Point defects in crystals that contain cobalt and their maximum shift of a host atom and density of states near the Fermi level

This table holds the maximum shift of a host atom and density of states near the Fermi level of 7 point defects in crystals that contain cobalt. The numbers come from r2SCAN calculations run in VASP 6.6.1.

| crystal | crystal structure | defect | max. shift of a host atom (Å) | DOS within 0.4 eV of the Fermi level (states/eV per atom) |
|---|---|---|---|---|
| CoNi3Si8 | Pmmm | Ni interstitial, cell of 25 atoms | 0.09 | 0.188 |
| Zr4Co7Ge6 | Im-3m | Zr-on-Co antisite (6-fold site), cell of 34 atoms | 0.11 | 0.519 |
| Al5Co2 | P6_3/mmc | Co interstitial, cell of 29 atoms | 0.13 | 0.356 |
| Co3Sn2S2 | R-3m | S vacancy, cell of 27 atoms | 0.14 | 0.406 |
| CaCo2As2 | I4/mmm | As vacancy, cell of 24 atoms | 0.20 | 0.538 |
| HfCo2 | cubic Laves | Co-on-Hf antisite, cell of 24 atoms | 0.21 | 0.856 |
| LiCoAs | P4/nmm | As-on-Co antisite, cell of 24 atoms | 0.34 | 0.537 |

Compare the maximum shift of a host atom and density of states near the Fermi level columns. Mostly, where the maximum shift of a host atom is larger, the density of states near the Fermi level is higher too. The trend is not strict. For the Co interstitial in Al5Co2 the maximum shift of a host atom is 0.13 Å, for the Zr-on-Co antisite in Zr4Co7Ge6 it is 0.11 Å. So the Co interstitial in Al5Co2 has the larger maximum shift of a host atom. But the density of states near the Fermi level of the Co interstitial in Al5Co2 (0.356 states/eV per atom) is lower than that of the Zr-on-Co antisite in Zr4Co7Ge6 (0.519 states/eV per atom).